**Mean nearest-neighbour distance, density of states near the Fermi level and work function of films with (001) faces that contain carbon**

The mean nearest-neighbour distance, density of states near the Fermi level and work function of 11 films with (001) faces that contain carbon were calculated with VASP at the r2SCAN level and are collected in the table.

```json
[
  {"crystal": "PaC2(001)", "crystal structure": "I4/mmm", "film": "9.1 Å", "mean nearest-neighbour distance (Å)": 1.68, "DOS within 0.2 eV of the Fermi level (states/eV per atom)": 0.7, "work function (eV)": 4.360},
  {"crystal": "LaC2(001)", "crystal structure": "I4/mmm", "film": "9.8 Å", "mean nearest-neighbour distance (Å)": 1.71, "DOS within 0.2 eV of the Fermi level (states/eV per atom)": 0.4, "work function (eV)": 3.910},
  {"crystal": "Nb2VCN2(001)", "crystal structure": "I4/mmm", "film": "6.7 Å", "mean nearest-neighbour distance (Å)": 2.10, "DOS within 0.2 eV of the Fermi level (states/eV per atom)": 0.6, "work function (eV)": 2.934},
  {"crystal": "TiC(001)", "crystal structure": "rock salt", "film": "8.6 Å", "mean nearest-neighbour distance (Å)": 2.12, "DOS within 0.2 eV of the Fermi level (states/eV per atom)": 0.1, "work function (eV)": 4.452},
  {"crystal": "Nb3CN2(001)", "crystal structure": "Immm", "film": "9.4 Å", "mean nearest-neighbour distance (Å)": 2.12, "DOS within 0.2 eV of the Fermi level (states/eV per atom)": 0.5, "work function (eV)": 3.309},
  {"crystal": "Hf3Nb2C5(001)", "crystal structure": "–", "film": "12 Å, Nb at the surface", "mean nearest-neighbour distance (Å)": 2.19, "DOS within 0.2 eV of the Fermi level (states/eV per atom)": 0.2, "work function (eV)": 3.564},
  {"crystal": "ZrTa2C3(001)", "crystal structure": "I4/mmm", "film": "13.5 Å", "mean nearest-neighbour distance (Å)": 2.20, "DOS within 0.2 eV of the Fermi level (states/eV per atom)": 0.3, "work function (eV)": 3.662},
  {"crystal": "HfTa2C3(001)", "crystal structure": "I4/mmm", "film": "20.2 Å", "mean nearest-neighbour distance (Å)": 2.20, "DOS within 0.2 eV of the Fermi level (states/eV per atom)": 0.3, "work function (eV)": 3.514},
  {"crystal": "Hf2NbC3(001)", "crystal structure": "I4/mmm", "film": "6.8 Å", "mean nearest-neighbour distance (Å)": 2.23, "DOS within 0.2 eV of the Fermi level (states/eV per atom)": 0.2, "work function (eV)": 3.452},
  {"crystal": "Zr2Hf3C5(001)", "crystal structure": "–", "film": "12 Å, Zr at the surface", "mean nearest-neighbour distance (Å)": 2.29, "DOS within 0.2 eV of the Fermi level (states/eV per atom)": 0.1, "work function (eV)": 3.844},
  {"crystal": "ZrC(001)", "crystal structure": "rock salt", "film": "14.0 Å", "mean nearest-neighbour distance (Å)": 2.31, "DOS within 0.2 eV of the Fermi level (states/eV per atom)": 0.1, "work function (eV)": 4.058}
]
```

The mean nearest-neighbour distance ranges from 1.68 Å for PaC2(001) to 2.31 Å for ZrC(001). Crystals with a higher density of states near the Fermi level tend to have a smaller mean nearest-neighbour distance. The tendency does not hold for ZrTa2C3(001) against TiC(001): the density of states near the Fermi level is higher for ZrTa2C3(001) (0.3 states/eV per atom against 0.1 states/eV per atom), whereas its mean nearest-neighbour distance is larger (2.20 Å against 2.12 Å).